Listed below are 8 crystals of three elements together with their bulk modulus, Poisson's ratio, Debye temperature and density, as calculated in SevenNet 0.13.0 at the SevenNet-0+D3(BJ) level.

```
crystal          structure  bulk modulus (GPa)  Poisson's ratio  elastic Debye temperature (K)  density (g/cm³)
ZrHf3Se8             P-42m                 106            0.444                          152.1              7.6
InAsO4              P3_121                  22            0.337                          179.2              4.7
Rb2NiO2             I4/mmm                  25            0.306                          201.7              3.9
Ga5As4P                R3m                  67            0.323                          273.5              5.1
ScIn3O6              P-3m1                 155            0.361                          396.9              6.0
CsSnI3    cubic perovskite                  16            0.296                          118.5              4.5
Al2SbAs               Pmm2                  62            0.344                          261.8              4.1
HfPdGe        half-Heusler                 142            0.438                          167.2             10.6
```

- For the density, the extremes are HfPdGe (10.6 g/cm³) and Rb2NiO2 (3.9 g/cm³), the former being the highest and the latter the lowest.
- There is a tendency, rather than a strict rule, for a higher density to accompany a higher Poisson's ratio.
- One case running against this is Ga5As4P, whose density (5.1 g/cm³) exceeds that of Al2SbAs (4.1 g/cm³) while its Poisson's ratio (0.323) is lower than that of Al2SbAs (0.344).